Calculated density and lattice parameter a, crystals of space group P2_1/c that contain sulfur

8 crystals of space group P2_1/c that contain sulfur, each with its density and lattice parameter a. The numbers come from my PET-MAD-S 1.6 calculations in UPET.

| crystal | density (g/cm³) | a (Å) |
|---|---|---|
| RuSbS | 7.6 | 6.2328 |
| FeAsS | 6.3 | 5.7022 |
| IrCS4 | 5.1 | 7.1069 |
| ZrS2 | 4.1 | 6.2290 |
| BaBeS4 | 3.5 | 5.9009 |
| Na2ZnS2 | 2.8 | 8.7929 |
| MgBeS4 | 2.7 | 5.7914 |
| CaBeS4 | 2.6 | 6.0817 |

The lattice parameter a does not track the density here, as far as I can see. The 3 crystals that contain beryllium have a mean lattice parameter a of 5.9247 Å. The others average 6.8128 Å.